Ionisation energy, minimum direct gap and electron affinity across films with (11-20) faces that contain phosphorus

This table brings together 11 films with (11-20) faces that contain phosphorus and reports their ionisation energy, minimum direct gap and electron affinity, which we compute with r2SCAN in VASP 6.6.1. All calculations start from structures that PBEsol had already relaxed.

```
crystal             crystal structure    film  ionisation energy (eV)  minimum direct gap (eV)  electron affinity (eV)
K4HgP2(11-20)                    R-3m  14.0 Å                    2.82                    0.859                   1.957
Li3AgPCl(11-20)                   R3m  14.2 Å                    4.46                    1.869                   2.619
CaCuP(11-20)                 P6_3/mmc   4.0 Å                    3.86                    1.192                   2.738
GaInAsP(11-20)                    R3m   8.1 Å                    5.34                    1.659                   3.871
RbTiPBr2(11-20)                 P-6m2   8.4 Å                    4.46                    0.297                   4.171
AlGa4P5(11-20)                    R3m   7.7 Å                    5.69                    1.903                   4.200
Al2SbP(11-20)                     R3m   8.2 Å                    5.37                    1.447                   4.242
Al4InP5(11-20)                    R3m   7.8 Å                    5.91                    1.872                   4.246
Cd2PCl(11-20)                    P3m1   8.6 Å                    5.49                    1.216                   4.279
Ga2In3As2P3(11-20)                R3m   6.1 Å                    5.36                    0.937                   4.655
Al3AsP2(11-20)                   P3m1   5.9 Å                    5.70                    0.676                   5.136
```

On the whole, the electron affinity grows with the ionisation energy: where the ionisation energy is higher, the electron affinity is mostly larger too. One exception involves AlGa4P5(11-20) and Ga2In3As2P3(11-20). Although AlGa4P5(11-20) has the higher ionisation energy, with 5.69 eV against 5.36 eV, its electron affinity of 4.200 eV is smaller than that of Ga2In3As2P3(11-20), 4.655 eV. The 3 crystals that contain arsenic have a mean electron affinity of 4.554 eV, the others one of 3.557 eV.